The following table summarises the electron–phonon coupling constant, c-axis Drude plasma energy, Fermi velocity and bulk modulus of 14 crystals of space group I4/mmm that contain copper, each calculated with PBEsol as implemented in the unnamed code.

| crystal | electron–phonon coupling λ | c-axis Drude plasma energy (eV) | mean Fermi velocity (×10⁵ m/s) | bulk modulus (GPa) |
|---|---|---|---|---|
| NiCu2Ag | 0.08 | 6.3 | 5.7 | 166.1 |
| InNi2Cu | 0.13 | 7.4 | 6.5 | 165.9 |
| InCuPd2 | 0.14 | 8.5 | 10.2 | 163.6 |
| CuAg3 | 0.14 | 9.1 | 12.5 | 128.0 |
| ScCu2 | 0.21 | 4.2 | 5.0 | 115.8 |
| NiCu2Pt | 0.22 | 5.2 | 3.2 | 213.0 |
| Cu2Ir | 0.32 | 3.7 | 3.8 | 224.3 |
| CuPd3 | 0.35 | 4.1 | 2.4 | 194.5 |
| Ti2GaCu | 0.43 | 4.1 | 3.2 | 137.2 |
| Ta2CuIr | 0.62 | 5.7 | 4.5 | 245.0 |
| Ta2CuRh | 0.63 | 6.1 | 4.6 | 226.9 |
| Ta2CuRu | 0.81 | 5.5 | 4.8 | 234.0 |
| Nb2CuRu | 0.93 | 5.5 | 4.5 | 217.9 |
| CuRuW2 | 1.57 | 3.8 | 3.4 | 289.7 |

The bulk modulus is highest for CuRuW2 (289.7 GPa) and lowest for ScCu2 (115.8 GPa). Looking down the table, one sees that the electron–phonon coupling constant mostly follows the bulk modulus: crystals with a higher bulk modulus usually have a larger electron–phonon coupling constant.

A comparison of NiCu2Ag with ScCu2 runs against this tendency: NiCu2Ag has a higher bulk modulus (166.1 GPa against 115.8 GPa), and yet its electron–phonon coupling constant, 0.08, is smaller than the 0.21 of ScCu2. The comparison of NiCu2Pt with Ti2GaCu gives a further counterexample. The bulk modulus is higher for NiCu2Pt (213.0 GPa) than for Ti2GaCu (137.2 GPa), while the electron–phonon coupling constant is smaller for NiCu2Pt (0.22) than for Ti2GaCu (0.43).